Point defects in crystals that contain gallium: density of states near the Fermi level and change in volume per atom

This table gives calculated values of the density of states near the Fermi level and change in volume per atom for 9 point defects in crystals that contain gallium, obtained with PBEsol in the unnamed plane-wave code.

```
crystal   crystal structure                      defect  DOS within 0.4 eV of the Fermi level (states/eV per atom)  change in volume (%)
GaIn2Sb3               P3m1  Sn-doped, cell of 24 atoms                                                        0.1                 2.510
Ga5Pd                I4/mcm  Zn-doped, cell of 24 atoms                                                        0.3                -0.733
Ba2MgGa7              P-4m2  Ag-doped, cell of 40 atoms                                                        0.3                -0.480
GaInTe2                R-3m  Pb-doped, cell of 52 atoms                                                        0.4                 0.585
SrGa2Au2               Cmme  Al-doped, cell of 30 atoms                                                        0.4                -0.149
Ga2Mo2C            P6_3/mmc                     6.25% V                                                        0.4                -0.780
GaMo2C             P6_3/mmc  Ge-doped, cell of 32 atoms                                                        0.6                 0.101
LaMgGa                P-62m  Sn-doped, cell of 27 atoms                                                        0.6                 0.152
Cr3Ga                 Pm-3n   V-doped, cell of 32 atoms                                                        0.6                 0.458
```

The table shows no clear relation between density of states near the Fermi level and change in volume per atom. Sn-doped GaIn2Sb3 has the largest change in volume per atom in the table (2.510 %). The smallest change in volume per atom is found for Ga2Mo2C with 6.25% V (-0.780 %).